# Crystals that contain indium: volume per atom, density and maximum zone-centre phonon frequency without LO shift

Here we list 12 crystals that contain indium together with their volume per atom, density and maximum zone-centre phonon frequency without LO shift. The values are results of PET-OMat-S calculations that we run in UPET.

```
crystal             volume per atom (Å³)  density (g/cm³)  max. phonon at Γ, no LO shift (cm⁻¹)
Al3GaIn2P6 (Cm)                     22.6              3.5                                432.94
Sc4InN5 (I4/mmm)                    11.8              5.1                                614.00
GaIn2Sb2P (P3m1)                    30.9              5.1                                287.50
YAlIn2N4 (Pm)                       15.2              5.5                                640.45
In4PN3 (P-43m)                      18.4              6.0                                464.52
Y4InN5 (Immm)                       14.4              6.2                                547.29
InAuP2 (P-4m2)                      23.2              6.7                                319.51
In2Au3Sb5 (R3m)                     32.3              7.4                                152.21
Ba2TaInO6 (Fm-3m)                   14.8              7.5                                778.78
InPdSi (I4mm)                       18.3              7.5                                236.69
InNiSn (Amm2)                       20.0              8.1                                156.74
InAuPd2 (P4_2/mmc)                  17.3             12.6                                196.15
```

Of all crystals in the table, Ba2TaInO6 has the highest maximum zone-centre phonon frequency without LO shift (778.78 cm⁻¹) and In2Au3Sb5 the lowest (152.21 cm⁻¹). In most cases, a higher maximum zone-centre phonon frequency without LO shift goes together with a smaller volume per atom. The tendency does not hold for Al3GaIn2P6 and InAuPd2. With 432.94 cm⁻¹ against 196.15 cm⁻¹, Al3GaIn2P6 has the higher maximum zone-centre phonon frequency without LO shift, yet its volume per atom (22.6 Å³) is larger than that of InAuPd2 (17.3 Å³). GaIn2Sb2P and InNiSn likewise go against it. With 287.50 cm⁻¹, GaIn2Sb2P has a higher maximum zone-centre phonon frequency without LO shift than InNiSn with 156.74 cm⁻¹, yet the volume per atom of GaIn2Sb2P (30.9 Å³) is larger than that of InNiSn (20.0 Å³). On average, the maximum zone-centre phonon frequency without LO shift comes to 566.57 cm⁻¹ for the 4 crystals that contain nitrogen and to 320.06 cm⁻¹ for the rest.